Collected below are the Young's modulus, electronic permittivity and formation energy of 11 crystals of space group Pm-3m, obtained from PBEsol calculations carried out with Quantum ESPRESSO 7.5.

```json
[
  {"crystal": "Ba3PbSe4", "Young's modulus (GPa)": 57.1, "electronic relative permittivity": 7.880, "formation energy (eV/atom)": -1.65},
  {"crystal": "Na3LiH4", "Young's modulus (GPa)": 53.4, "electronic relative permittivity": 3.422, "formation energy (eV/atom)": -0.24},
  {"crystal": "K4BrF3", "Young's modulus (GPa)": 33.0, "electronic relative permittivity": 2.147, "formation energy (eV/atom)": -2.34},
  {"crystal": "Cs3LiF4", "Young's modulus (GPa)": 31.1, "electronic relative permittivity": 2.337, "formation energy (eV/atom)": -2.48},
  {"crystal": "KAg3Br4", "Young's modulus (GPa)": 29.6, "electronic relative permittivity": 5.424, "formation energy (eV/atom)": -0.68},
  {"crystal": "KLi3I4", "Young's modulus (GPa)": 25.9, "electronic relative permittivity": 3.784, "formation energy (eV/atom)": -1.34},
  {"crystal": "CsNa3Cl4", "Young's modulus (GPa)": 25.0, "electronic relative permittivity": 2.520, "formation energy (eV/atom)": -1.74},
  {"crystal": "Cs4ClF3", "Young's modulus (GPa)": 23.0, "electronic relative permittivity": 2.398, "formation energy (eV/atom)": -2.43},
  {"crystal": "Rb3NaBr4", "Young's modulus (GPa)": 19.2, "electronic relative permittivity": 2.648, "formation energy (eV/atom)": -1.78},
  {"crystal": "Cs3RbH4", "Young's modulus (GPa)": 18.7, "electronic relative permittivity": 3.210, "formation energy (eV/atom)": -0.20},
  {"crystal": "K3NaI4", "Young's modulus (GPa)": 17.2, "electronic relative permittivity": 3.076, "formation energy (eV/atom)": -1.56}
]
```

A higher formation energy generally goes along with a higher electronic permittivity in this table. The tendency is not without exceptions. Thus Cs3RbH4 has a higher formation energy than Ba3PbSe4 (-0.20 eV/atom against -1.65 eV/atom), yet its electronic permittivity is lower: 3.210 compared with 7.880. At the upper end of the formation energy values stands Cs3RbH4 with -0.20 eV/atom. The lower end is held by Cs3LiF4, with -2.48 eV/atom.